The table below lists the mean nearest-neighbour distance and surface energy of 14 films with (010) faces, calculated with CHGNet 0.3.0 in the chgnet package.

| crystal | crystal structure | film | mean nearest-neighbour distance (Å) | surface energy (J/m²) |
|---|---|---|---|---|
| K2NaAlAs2(010) | Ibam | 7.6 Å | 2.8912 | -0.016 |
| PdSe2(010) | Pa-3 | 6.4 Å | 2.4665 | 0.039 |
| CsO(010) | Immm | 9.5 Å | 2.1997 | 0.063 |
| Ba3P4(010) | Fdd2 | 9.2 Å | 2.6069 | 0.154 |
| RuP2(010) | Pnnm | 11.7 Å | 2.2329 | 0.516 |
| LaBO3(010) | P2_1/m | 10.3 Å | 1.5762 | 0.772 |
| PdGe(010) | Pnma | 3.6 Å | 2.4721 | 0.870 |
| TiSiGe(010) | Fdd2 | 10.7 Å | 2.6090 | 0.872 |
| TiSi2(010) | Fddd | 10.2 Å | 2.5311 | 1.113 |
| TiNi(010) | P2_1/m | 7.9 Å | 2.4883 | 1.285 |
| Hf2NiCu(010) | Amm2 | 9.7 Å | 2.5761 | 1.369 |
| AlB2N3(010) | Cc | 4.0 Å | 1.4667 | 1.597 |
| AlCo(010) | C2/m | 5.8 Å | 2.4308 | 1.802 |
| WMo(010) | Imma | 8.9 Å | 2.6757 | 2.030 |

The table does not suggest any clear connection between the mean nearest-neighbour distance and the surface energy. K2NaAlAs2(010) shows the largest mean nearest-neighbour distance, 2.8912 Å, whereas AlB2N3(010) shows the smallest, 1.4667 Å.